For this exercise, the minimum direct gap, birefringence and electronic permittivity of 7 crystals that contain nitrogen were calculated with PBEsol, using VASP 6.6.1, and collected in the table below. All crystal structures had been relaxed beforehand with PBE.

```
crystal            minimum direct gap (eV)  birefringence, extraordinary less ordinary index  electronic relative permittivity
ScInN2 (R-3m)                          2.3                                            -0.072                             9.351
ScAlGa2N4 (P-42m)                      2.7                                            -0.025                             6.085
GaN (rock salt)                        2.4                                             0.000                             8.549
GaN (zinc blende)                      1.5                                             0.000                             6.195
BN (wurtzite)                          8.1                                             0.039                             4.657
AlN (wurtzite)                         4.0                                             0.053                             4.603
ScAlB2N4 (P-42m)                       2.6                                             0.154                             6.457
```

At one end of the range stood ScInN2, with an electronic permittivity of 9.351, the highest electronic permittivity in the table. At the other end stood AlN, with 4.603. The table showed a tendency for the electronic permittivity to be lower in crystals whose minimum direct gap was larger. This did not hold for GaN (rock salt) and GaN (zinc blende). Although the minimum direct gap was larger for GaN (rock salt) (2.4 eV) than for GaN (zinc blende) (1.5 eV), the electronic permittivity of GaN (rock salt) (8.549) was higher than that of GaN (zinc blende) (6.195).